### Crystals of space group F-43m: maximum atomic spin moment and degree of spin polarisation near the Fermi level

The values in the table are not measured but calculated: maximum atomic spin moment and degree of spin polarisation near the Fermi level for 9 crystals of space group F-43m, obtained with PBE in CP2K. The crystal structures used here had been relaxed beforehand with PBEsol.

| crystal | max. spin moment of an atom (μB) | degree of spin polarisation (%) |
|---|---|---|
| NbCo4W | 0.43 | 14 |
| TiCo4W | 0.46 | 18 |
| TiNbCo4 | 0.46 | 14 |
| NbFeCoSi | 1.05 | 90 |
| TiPt4Mo | 1.13 | 17 |
| YScFe4 | 1.82 | 9 |
| ScHfFe4 | 1.92 | 14 |
| MnNiAgGe | 3.95 | 1 |
| MnInNiPt | 4.01 | 31 |

In this set, no crystal has a maximum atomic spin moment above that of MnInNiPt (4.01 μB), and none has one below that of NbCo4W (0.43 μB). Comparing the maximum atomic spin moment and the degree of spin polarisation near the Fermi level column, we find no clear trend between them. The 4 crystals that contain cobalt have a mean maximum atomic spin moment of 0.60 μB. The others have a mean of 2.57 μB.